Table of gap between filled and empty levels, change in volume per atom and maximum atomic spin moment: point defects in crystals that contain tin

For 9 point defects in crystals that contain tin, the gap between filled and empty levels, change in volume per atom and maximum atomic spin moment were calculated with HSE06, using the unnamed code. The values are collected below.

```
crystal	crystal structure	defect	gap between filled and empty levels (eV)	change in volume (%)	max. spin moment of an atom (μB)
Sr2SnO4	Cmce	Bi-doped, cell of 28 atoms	0.95	4.0	0.206
CdSiSnO5	C2/c	In-doped, cell of 32 atoms	1.25	3.8	0.408
SiGe4SnN8	I-4	In-doped, cell of 28 atoms	1.32	3.1	0.489
CaSnO3	R-3	Bi-doped, cell of 40 atoms	1.12	1.6	0.166
Cu2ZnSnS4	I-4	Mn-doped, cell of 32 atoms	1.39	0.8	4.433
MgSnAsP	I2_12_12_1	Ge-doped, cell of 32 atoms	0.60	0.5	0.347
Ba2SnO4	I4/mmm	Nb-doped, cell of 35 atoms	1.35	0.1	0.539
SnS2	Fd-3m	Re-doped, cell of 24 atoms	1.16	-1.1	1.958
SnO2	Pbcn	12.5% Mn	3.44	-3.1	2.810
```

No crystal here has a gap between filled and empty levels above that of SnO2 with 12.5% Mn, which is 3.44 eV, and none has one below that of Ge-doped MgSnAsP, which is 0.60 eV. The gap between filled and empty levels and the maximum atomic spin moment tend to go together. A larger gap between filled and empty levels usually comes with a larger maximum atomic spin moment. One case against the tendency: In-doped SiGe4SnN8 has a gap between filled and empty levels of 1.32 eV and Re-doped SnS2 one of 1.16 eV, but the maximum atomic spin moment of In-doped SiGe4SnN8 (0.489 μB) is smaller than that of Re-doped SnS2 (1.958 μB).